### Crystals of four elements, Debye temperature, formation energy and Poisson's ratio

This entry lists 12 crystals of four elements together with their Debye temperature, formation energy and Poisson's ratio, which I obtained from PBE calculations in VASP 6.6.1. The mean atomic mass is determined by the formula and is not a computed result.

```
crystal       structure  elastic Debye temperature (K)  formation energy (eV/atom)  mean atomic mass (u)  Poisson's ratio
SrLi3ScTe4        P-43m                          142.1                     -0.9902                  73.8            0.391
Ge2SnTe2Se         P3m1                          207.0                     -0.1989                  99.7            0.223
AlCuAsBr     I2_12_12_1                          207.5                     -0.3010                  61.3            0.283
AlGaIn2Sb4          R3m                          217.7                     -0.1259                 101.7            0.267
Rb2CdHgF6         Fm-3m                          226.8                     -2.1999                  59.8            0.353
Na2Li4CdCl8      I4/mmm                          272.2                     -1.6659                  31.3            0.274
Ga5Sb2As2P         Imm2                          299.8                     -0.2557                  77.3            0.232
La2YScO6             Pm                          327.4                     -3.4552                  50.8            0.283
Al3GaIn2P6           Cm                          404.5                     -0.4467                  47.2            0.262
Ba2ZrSnO6        P4/mmm                          499.9                     -2.7527                  58.1            0.240
Li2TaNbO6            R3                          513.9                     -2.6410                  38.4            0.244
Sc2AlGaN4           P-1                          788.7                     -1.1728                  30.3            0.231
```

Crystals with a higher Debye temperature mostly have a lower mean atomic mass, though not without exceptions. Compare Ba2ZrSnO6 with Na2Li4CdCl8: the first has the higher Debye temperature (499.9 K against 272.2 K) and still the higher mean atomic mass (58.1 u against 31.3 u). AlGaIn2Sb4 and SrLi3ScTe4 are another exception: AlGaIn2Sb4 has the higher Debye temperature (217.7 K against 142.1 K), yet its mean atomic mass is higher (101.7 u against 73.8 u). Ge2SnTe2Se and AlCuAsBr have nearly the same Debye temperature (207.0 K and 207.5 K), but clearly different values of mean atomic mass: 99.7 u and 61.3 u.